# Calculated values of volume per atom, density and Young's modulus for crystals of three elements

The table lists the volume per atom, density and Young's modulus of 9 crystals of three elements, which we calculate with PW91 in GPAW 26.7.0.

| crystal | structure | volume per atom (Å³) | density (g/cm³) | Young's modulus (GPa) |
|---|---|---|---|---|
| Al4SbAs3 | P-43m | 25.0 | 3.769 | 92.1 |
| Ga3AlAs4 | P-43m | 23.8 | 4.675 | 99.9 |
| GaAl3As4 | P-43m | 23.6 | 3.962 | 100.4 |
| LaH2F | P6/mmm | 17.6 | 3.766 | 60.1 |
| GaBP2 | P3m1 | 16.3 | 3.633 | 181.5 |
| Na4H3F | Pm-3m | 13.6 | 1.737 | 51.6 |
| CaSnO3 | cubic perovskite | 13.3 | 5.170 | 214.3 |
| Na2HF | P4/mmm | 13.3 | 2.063 | 59.3 |
| Na4HF3 | Pm-3m | 13.0 | 2.394 | 67.1 |

Na4H3F gives the lowest Young's modulus we find in this table, 51.6 GPa, while CaSnO3 gives the highest Young's modulus, 214.3 GPa. In most cases, a higher density goes with a higher Young's modulus. The tendency does not hold for Al4SbAs3 and GaBP2. Although Al4SbAs3 has the higher density of the two, 3.769 g/cm³ against 3.633 g/cm³, its Young's modulus of 92.1 GPa is lower than the 181.5 GPa of GaBP2. The 4 crystals that contain fluorine have a mean Young's modulus of 59.5 GPa, the others one of 137.6 GPa.

PW91 typically overestimates volumes a little, so the densities it gives are slightly low.